**Crystals that contain cobalt compared by volume per atom, degree of spin polarisation near the Fermi level, formation energy and density**

This table holds volume per atom, degree of spin polarisation near the Fermi level, formation energy and density for 6 crystals that contain cobalt. The values come from RPBE calculations run in the unnamed plane-wave code.

| crystal | volume per atom (Å³) | degree of spin polarisation (%) | formation energy (eV/atom) | density (g/cm³) |
|---|---|---|---|---|
| Li2Co3Ni3C2 (P-4m2) | 10.673 | 50.50 | -0.022 | 6.080 |
| TiAlCo2 (P4/mmm) | 12.760 | 71.96 | -0.518 | 6.270 |
| CoMo (P4/mmm) | 13.638 | 32.58 | 0.133 | 9.429 |
| CoMo (R-3m) | 13.646 | 12.24 | 0.273 | 9.424 |
| Ba2CoMoO6 (Fm-3m) | 13.796 | 100.00 | -2.026 | 6.325 |
| CoMo (CsCl type) | 13.818 | 3.96 | 0.255 | 9.306 |

For the degree of spin polarisation near the Fermi level, the two ends of the table are CoMo (CsCl type) at 3.96 % and Ba2CoMoO6 at 100.00 %. Crystals with a higher formation energy mostly have a lower degree of spin polarisation near the Fermi level. CoMo (R-3m) and CoMo (CsCl type) go against this. The formation energy is 0.273 eV/atom for CoMo (R-3m) and 0.255 eV/atom for CoMo (CsCl type), while the degree of spin polarisation near the Fermi level is 12.24 % for CoMo (R-3m) and 3.96 % for CoMo (CsCl type), so CoMo (R-3m) has the higher degree of spin polarisation near the Fermi level despite its higher formation energy.